## Calculated volume per atom and density for crystals of space group I4/mmm

The values below were calculated, not measured. They cover volume per atom and density for 11 crystals of space group I4/mmm and were obtained with EAM in LAMMPS 22 Jul 2025. Mean atomic masses were taken from the formulas and were not a result of the calculations.

| crystal | mean atomic mass (u) | volume per atom (Å³) | density (g/cm³) |
|---|---|---|---|
| Al4Ag | 43 | 16.64 | 4.31 |
| Fe4Pd | 66 | 12.18 | 8.99 |
| Co4Cu3Ag | 67 | 12.25 | 9.05 |
| FeCo2Pd | 70 | 12.34 | 9.42 |
| Cu3Pd | 74 | 12.67 | 9.73 |
| Ag3Pd | 108 | 16.34 | 10.93 |
| FePdPt2 | 138 | 13.85 | 16.55 |
| Ag5AuPt6 | 159 | 15.78 | 16.72 |
| Au3Pd | 174 | 16.40 | 17.65 |
| CuPt3 | 162 | 13.92 | 19.35 |
| Pt | 195 | 15.57 | 20.80 |

In density, the table spanned 4.31 g/cm³ (Al4Ag) to 20.80 g/cm³ (Pt). Where the mean atomic mass was higher, the density was mostly higher too.

Against this tendency, Au3Pd had a higher mean atomic mass than CuPt3 (174 u and 162 u) but a lower density (17.65 g/cm³ and 19.35 g/cm³). Density is the mean atomic mass divided by the volume per atom. For Au3Pd the volume per atom was 16.40 Å³, against 13.92 Å³ for CuPt3, which made Au3Pd less dense despite its heavier atoms. Down the group (Cu3Pd 9.73 g/cm³, Ag3Pd 10.93 g/cm³, Au3Pd 17.65 g/cm³), the density went up step by step. Of the crystals listed, 4 contain platinum. Their mean density was 18.36 g/cm³, that of the others 10.01 g/cm³.